Consider the 10 crystals that contain tantalum in the table below, whose Fermi velocity and density of states near the Fermi level have been obtained from PW91 calculations run in GPAW. The calculations were done on structures relaxed beforehand with a separate method, PBEsol. Only the mean atomic mass does not stem from the calculations, since the formula already determines it.

```
crystal   structure  mean Fermi velocity (×10⁵ m/s)  mean atomic mass (u)  DOS within 0.2 eV of the Fermi level (states/eV per atom)
Ta2W         I4/mmm                             5.3                   182                                                      0.926
TiTa3          R-3m                             4.0                   148                                                      1.570
TaRu2W         Pmmm                             4.3                   142                                                      1.050
TaFe2W      Heusler                             3.1                   119                                                      0.877
TiTaGe2        Cmmm                             4.4                    94                                                      0.507
TaCo3    Cu3Au type                             2.6                    89                                                      0.904
TiTaFe2     Heusler                             3.5                    85                                                      0.778
TaSi2        I4/mmm                             7.6                    79                                                      0.277
TaVC2        P4/mmm                             5.2                    64                                                      0.497
TaSiC2          R3m                             3.7                    58                                                      0.389
```

If we order the crystals by mean atomic mass, the density of states near the Fermi level mostly increases along the list, so a higher mean atomic mass tends to come with a higher density of states near the Fermi level. One exception is Ta2W compared with TiTa3. Its mean atomic mass of 182 u exceeds the 148 u of TiTa3, while its density of states near the Fermi level of 0.926 states/eV per atom is lower than the 1.570 states/eV per atom of TiTa3. The density of states near the Fermi level is highest for TiTa3, at 1.570 states/eV per atom, and lowest for TaSi2, at 0.277 states/eV per atom.